Below are calculated values of maximum atomic spin moment and degree of spin polarisation near the Fermi level for 11 crystals of space group P4/mmm. The calculations used PBE in Quantum ESPRESSO. Structures were relaxed beforehand with PBEsol. The mean atomic mass is not a calculated result. It follows from the formula.

| crystal | mean atomic mass (u) | max. spin moment of an atom (μB) | degree of spin polarisation (%) |
|---|---|---|---|
| FeAuPt2 | 160.7 | 3.3 | 65.69 |
| MnFeNi6 | 57.9 | 3.2 | 35.30 |
| Mn2FeNi | 56.1 | 2.8 | 32.17 |
| Fe6CoPt | 73.6 | 2.8 | 40.80 |
| Mn3NiN | 47.5 | 2.8 | 54.27 |
| HfCrN2 | 64.6 | 2.4 | 15.02 |
| HfVCu2O4 | 52.6 | 1.8 | 29.06 |
| ZnCo2Ni | 60.5 | 1.5 | 71.98 |
| VCo4Ru5 | 79.2 | 1.5 | 32.68 |
| Mn6NiPt | 72.9 | 1.4 | 8.54 |
| La2NiSiO6 | 46.1 | 0.4 | 60.13 |

The highest degree of spin polarisation near the Fermi level here is 71.98 %, for ZnCo2Ni. The lowest is 8.54 %, for Mn6NiPt. These data show no clear trend of maximum atomic spin moment with degree of spin polarisation near the Fermi level. Mn2FeNi and VCo4Ru5 match closely in degree of spin polarisation near the Fermi level (32.17 %, 32.68 %). Their maximum atomic spin moment values of 2.8 μB and 1.5 μB do not.